# Minimum direct gap and effective electron mass calculated for crystals of space group P-4m2

This table records the calculated minimum direct gap and effective electron mass for 10 crystals of space group P-4m2. All calculations were done with r2SCAN in GPAW 26.7.0. All structures used here had first been relaxed with PBEsol.

| crystal | minimum direct gap (eV) | electron mass (mₑ) |
|---|---|---|
| Si5Sn3 | 0.397 | 0.28 |
| NaLiHgTe2 | 0.811 | 0.12 |
| GaBP2 | 0.933 | 0.26 |
| ZrSnC2 | 1.048 | 0.32 |
| CsLiSnN2 | 1.171 | 0.24 |
| Al4AsP3 | 1.835 | 0.31 |
| ScInN2 | 2.317 | 0.28 |
| ScAlGa2N4 | 3.103 | 0.31 |
| ZnBeS2 | 3.612 | 0.41 |
| KLiH2S2 | 3.693 | 0.53 |

The effective electron mass ranged from 0.12 mₑ for NaLiHgTe2 to 0.53 mₑ for KLiH2S2, so these two crystals had the smallest and the largest effective electron mass in the set. Crystals with a larger minimum direct gap mostly had a larger effective electron mass as well. ScInN2 did not follow this tendency. Its minimum direct gap was larger than that of ZrSnC2 (2.317 eV against 1.048 eV), yet its effective electron mass was smaller, at 0.28 mₑ against 0.32 mₑ.